**Results for crystals of four elements: degree of spin polarisation near the Fermi level, net spin moment per atom and density of states near the Fermi level**

Here you will find 20 crystals of four elements together with their degree of spin polarisation near the Fermi level, net spin moment per atom and density of states near the Fermi level. Every value comes from an LAK calculation run in VASP. Before these calculations, the crystal structures had been relaxed with PBE.

| crystal | degree of spin polarisation (%) | net moment per atom (μB) | DOS within 0.2 eV of the Fermi level (states/eV per atom) |
|---|---|---|---|
| Ti3Pb3S2O2 (C2) | 0 | 0.1 | 0.39 |
| TiW3CN3 (P3m1) | 7 | 0.1 | 0.34 |
| Y2NiSiO6 (P4/mmm) | 11 | 0.2 | 0.06 |
| VMoCl2F6 (Fm-3m) | 16 | 0.4 | 1.45 |
| BaCo2Bi2O (P4/mmm) | 17 | 0.8 | 0.48 |
| TiAlNiCu (P4mm) | 19 | 0.3 | 0.57 |
| BaHfTi2O6 (P4/mmm) | 32 | 0.1 | 0.44 |
| MnFeAs2O6 (Cm) | 35 | 0.9 | 0.21 |
| Al2Fe3Mo3C2 (P-4m2) | 39 | 0.8 | 0.58 |
| Sr2FePtO6 (P4/mmm) | 42 | 0.5 | 0.37 |
| LuFeBiO (P4/nmm) | 47 | 0.7 | 0.26 |
| PrTiSO2 (P4/mmm) | 68 | 0.5 | 0.80 |
| LaFeBiO (P4/nmm) | 69 | 0.8 | 0.60 |
| BaSrRu2O6 (Imm2) | 82 | 0.4 | 0.28 |
| BaRu2PbO6 (Imm2) | 84 | 0.4 | 0.29 |
| Sr2NbVO6 (P4/mmm) | 99 | 0.2 | 0.12 |
| Cs2MnAuCl6 (P-3m1) | 99 | 0.4 | 0.45 |
| Fe2RuBiO6 (R3) | 100 | 0.1 | 0.47 |
| Sr2VSbO6 (P4/mmm) | 100 | 0.2 | 0.11 |
| Sc2RuBiO6 (R3) | 100 | 0.1 | 0.43 |

The highest density of states near the Fermi level in this set belongs to VMoCl2F6 (1.45 states/eV per atom). The lowest belongs to Y2NiSiO6 (0.06 states/eV per atom). In this table, net spin moment per atom and density of states near the Fermi level do not appear to be related in any clear way. Of the crystals in the table, 15 contain oxygen. Their mean density of states near the Fermi level is 0.35 states/eV per atom, while the rest average 0.68 states/eV per atom.